# Computed net spin moment per atom and degree of spin polarisation near the Fermi level of crystals of three elements

This table gives calculated values of the net spin moment per atom and degree of spin polarisation near the Fermi level for 12 crystals of three elements. All values come from r2SCAN calculations run in the unnamed plane-wave code. Before these calculations, the structures had been relaxed with another method, PBEsol.

```
crystal           net moment per atom (μB)  degree of spin polarisation (%)
Al2Co3Pt3 (Fmmm)                      0.64                               71
Hf2TiS6 (Immm)                        0.03                               61
TaVSe5 (I4mm)                         0.12                               58
MnCo4Ni3 (P-4m2)                      1.58                               57
NdCdPd (P-62m)                        1.23                               56
FeNiCu (P3m1)                         1.14                               53
Fe3C2F (P-4m2)                        0.79                               45
MnCrAs2 (Pnnm)                        1.49                               21
CoRhIr2 (C2/m)                        0.59                               15
LuVCd (I4mm)                          1.25                                3
MnAl2Co (P4/mmm)                      0.59                                2
NbMnGe2 (P2_1)                        0.66                                0
```

For these crystals, knowing the net spin moment per atom tells you little about the degree of spin polarisation near the Fermi level. NdCdPd (net spin moment per atom 1.23 μB, degree of spin polarisation near the Fermi level 56 %) and LuVCd (net spin moment per atom 1.25 μB, degree of spin polarisation near the Fermi level 3 %) show that two crystals with nearly equal net spin moment per atom can differ clearly in degree of spin polarisation near the Fermi level.